# A comparison of maximum atomic spin moment and gap between filled and empty levels in point defects in crystals that contain silicon

Using SIESTA with PBE, the maximum atomic spin moment and gap between filled and empty levels were calculated for 9 point defects in crystals that contain silicon, and the results are collected in the table below.

```
crystal    crystal structure                                       defect  max. spin moment of an atom (μB)  gap between filled and empty levels (eV)
Mg2SiGeO6                 R3                 Ge vacancy, cell of 39 atoms                               0.6                                       0.0
Hf2SiGeO8                I-4   Hf vacancy (site 1 of 2), cell of 23 atoms                               0.7                                       0.0
Si5GeN8                  I-4   Si vacancy (site 2 of 2), cell of 27 atoms                               0.7                                       0.0
SiGe11                    Cm  Ge vacancy (site 5 of 11), cell of 23 atoms                               0.0                                       0.0
Li4SiGeS6                 Cm                   Zn-doped, cell of 36 atoms                               0.3                                       0.2
SiGeO4                   I-4                   Sb-doped, cell of 30 atoms                               0.2                                       0.3
Si3N4                 P6_3/m                                      6.25% C                               0.5                                       0.4
Si2GeO6                   C2                                      16.7% H                               0.5                                       0.5
SiO2                      P1                                      6.25% N                               0.8                                       1.0
```

Knowing the maximum atomic spin moment of a crystal here does not say much about its gap between filled and empty levels.